For 13 crystals of space group P3m1 we ran HSE06 calculations in PySCF. The table shows the resulting band gaps. We did not relax the structures with the same method. They had already been relaxed with r2SCAN. Unlike the other columns, the mean atomic mass is taken from the formula and not from the calculations.

```
crystal,band gap (eV),mean atomic mass (u)
SiC5,2.649,14.69
Si5Ge,1.164,35.51
Al2GaP3,2.300,36.10
YScGaN3,1.816,40.93
LaScO3,5.062,46.37
GaIn3N4,0.831,58.78
AlGaSbP,0.000,62.36
SiGe5,0.946,65.21
Cd2HgS3,1.053,86.93
Cd3TeSe2,0.680,103.80
Cd2TeSe,0.700,107.85
BaTiTe3,0.739,113.60
CdHgTeSe,0.000,129.89
```

On the whole, a larger band gap goes with a lower mean atomic mass in this table. Expect some exceptions. An example that breaks the pattern: BaTiTe3 (band gap 0.739 eV, mean atomic mass 113.60 u) and AlGaSbP (band gap 0.000 eV, mean atomic mass 62.36 u). Although the band gap of BaTiTe3 is larger, its mean atomic mass is higher. A further counterexample: LaScO3 has a larger band gap than Si5Ge (5.062 eV and 1.164 eV), yet the mean atomic mass of LaScO3 is higher, at 46.37 u against 35.51 u for Si5Ge. Averaged over the 4 crystals that contain tellurium, the band gap is 0.530 eV, compared with 1.758 eV for the rest.